**Effective hole mass and minimum direct gap of crystals that contain carbon**

Here are calculated effective hole mass and minimum direct gap for 6 crystals that contain carbon. The calculations were done with PBEsol+D3(BJ) in VASP 6.6.1. All structures come from an earlier relaxation with r2SCAN+D3(BJ). The mean atomic mass needs no calculation and follows directly from each formula.

| crystal | structure | hole mass (mₑ) | mean atomic mass (u) | minimum direct gap (eV) |
|---|---|---|---|---|
| H16Se2C11 | P-1 | 1.49 | 11 | 1.435 |
| Te2H16C11 | P-1 | 1.14 | 14 | 0.671 |
| H9C12S2NO | P2_1/c | 1.94 | 10 | 2.636 |
| H2C4SN | P2_1/c | 2.59 | 12 | 2.863 |
| H16C11S2 | P-1 | 1.97 | 7 | 1.712 |
| Ge2CO2 | I-4m2 | 0.62 | 38 | 1.463 |

The largest effective hole mass in the table belongs to H2C4SN (2.59 mₑ), the smallest to Ge2CO2 (0.62 mₑ). Crystals with a larger effective hole mass mostly have a larger minimum direct gap as well, though not in every case. H16Se2C11 does not fit the trend. Compared with Ge2CO2, its effective hole mass is larger (1.49 mₑ against 0.62 mₑ), while its minimum direct gap is smaller (1.435 eV against 1.463 eV).